## Computed elastic constant C44 and volume per atom for a set of crystals of three elements

For each of 11 crystals of three elements, we calculated the elastic constant C44 and volume per atom with PET-OMat-S, using UPET 0.3.1, and the results are collected in the table below.

```json
[
  {"crystal": "YGaN2 (P4/mmm)", "C44 (GPa)": 104, "volume per atom (Å³)": 12.8},
  {"crystal": "V2AlFe3 (P4/mmm)", "C44 (GPa)": 99, "volume per atom (Å³)": 11.8},
  {"crystal": "ZrAlC2 (P4/mmm)", "C44 (GPa)": 94, "volume per atom (Å³)": 11.7},
  {"crystal": "NiCu6Pt (Fm-3m)", "C44 (GPa)": 89, "volume per atom (Å³)": 12.2},
  {"crystal": "V2Cu3Ir3 (P-4m2)", "C44 (GPa)": 87, "volume per atom (Å³)": 13.2},
  {"crystal": "MnNi2Sn (Heusler)", "C44 (GPa)": 85, "volume per atom (Å³)": 13.8},
  {"crystal": "AlCuPt (I4mm)", "C44 (GPa)": 85, "volume per atom (Å³)": 13.8},
  {"crystal": "Al2NiAu (P3m1)", "C44 (GPa)": 49, "volume per atom (Å³)": 15.1},
  {"crystal": "ThRu2Sn2 (I4/mmm)", "C44 (GPa)": 31, "volume per atom (Å³)": 21.9},
  {"crystal": "Zn2CdO3 (P6_3mc)", "C44 (GPa)": 29, "volume per atom (Å³)": 13.8},
  {"crystal": "HgPb4Se5 (I4/mmm)", "C44 (GPa)": 13, "volume per atom (Å³)": 29.0}
]
```

Crystals with a larger volume per atom tend to have a lower elastic constant C44, although the trend is not strict. YGaN2 and ZrAlC2 are an example that does not fit. Although the volume per atom of YGaN2 is larger (12.8 Å³, versus 11.7 Å³ for ZrAlC2), its elastic constant C44 is higher (104 GPa, versus 94 GPa). Of all the crystals in the table, YGaN2 has the highest elastic constant C44, at 104 GPa, and HgPb4Se5 the lowest elastic constant C44, at 13 GPa.